For 10 films with (001) faces, the density of states near the Fermi level and work function were calculated with LDA, using Quantum ESPRESSO, and the results are collected in the following table. Before the present calculations, all structures were relaxed with PBEsol.

| crystal | crystal structure | film | DOS within 0.2 eV of the Fermi level (states/eV per atom) | work function (eV) |
|---|---|---|---|---|
| HfN(001) | rock salt | 9.0 Å | 0.5 | 2.60 |
| NbInC2(001) | – | 9 Å, In at the surface | 0.3 | 3.82 |
| ScN(001) | rock salt | 11.2 Å | 0.0 | 3.88 |
| HfNi(001) | – | 8 Å, Hf at the surface | 0.8 | 4.30 |
| HfTiNi2(001) | – | 8 Å, Ti at the surface | 1.1 | 4.39 |
| MoSi2(001) | – | 8 Å, Si at the surface | 0.5 | 4.62 |
| NiAuSn(001) | – | 12 Å, Sn at the surface | 0.7 | 4.73 |
| Cu2Pt(001) | I4/mmm | 14.7 Å | 0.4 | 4.78 |
| PtGe(001) | Pnma | 9.1 Å | 0.5 | 4.96 |
| BeAu(001) | P2_13 | 9.3 Å | 0.3 | 5.05 |

Sorting the crystals by density of states near the Fermi level gives no recognizable order in the work function. For the 3 crystals that contain hafnium, the work function averages 3.76 eV, against 4.55 eV for the other crystals.